Below are the effective hole mass and elastic constant C11 for 12 crystals of three elements. All values come from PBEsol calculations that I ran in the unnamed plane-wave code.

```
crystal	hole mass (mₑ)	C11 (GPa)
Na3VTe4 (P-43m)	2.263	12.55
Lu2GeTe (I-42d)	0.443	41.27
LiGaSe2 (I-42d)	0.430	54.12
LiScO2 (P4_12_12)	4.597	74.32
InAlSb2 (P3m1)	0.083	82.95
Zn3Te2S (P3m1)	0.188	94.81
Mg2SnS3 (P-3m1)	0.437	115.82
SrMgF4 (P4/mmm)	2.093	126.15
ScAuGe (half-Heusler)	0.242	146.70
SrCu2S2 (I4/mmm)	1.254	155.77
ScIn3N4 (P3m1)	0.312	220.09
MgSiO3 (R3c)	1.795	471.07
```

Of all entries, MgSiO3 shows the highest elastic constant C11 (471.07 GPa), while Na3VTe4 shows the lowest elastic constant C11 (12.55 GPa). Within this table, the effective hole mass does not follow the elastic constant C11 in either direction. Averaged over the 3 crystals that contain magnesium, the elastic constant C11 is 237.68 GPa, against 98.06 GPa for the rest.